Computed transverse speed of sound, band gap and Young's modulus for crystals of space group Cmc2_1

This table holds transverse speed of sound, band gap and Young's modulus for 12 crystals of space group Cmc2_1. The calculations used PBEsol as implemented in VASP.

```
crystal   transverse speed of sound (km/s)  band gap (eV)  Young's modulus (GPa)
B3AsP2                               6.271           0.88                    344
Si2N2O                               5.784           4.94                    223
Sc2AlN3                              4.425           0.71                    187
Ti2N2O                               3.111           2.10                     76
Hf2N2O                               1.811           3.33                     61
Li2PbO3                              1.934           1.10                     59
Mg3Se2S                              2.309           2.73                     42
CdHg2Se3                             1.393           0.00                     38
Li2S3                                2.639           1.41                     36
RbNaS3                               1.948           1.23                     24
CsKS3                                1.722           1.39                     23
Li2AgI3                              1.075           3.00                     14
```

The transverse speed of sound is highest for B3AsP2, with 6.271 km/s, and lowest for Li2AgI3, with 1.075 km/s. In most cases, the crystal with the higher Young's modulus also has the higher transverse speed of sound. The trend fails for Hf2N2O and Li2S3. Hf2N2O has the higher Young's modulus of the two, 61 GPa against 36 GPa. Still, its transverse speed of sound is lower, at 1.811 km/s against 2.639 km/s.

With PBEsol, band gaps usually come out smaller than measured.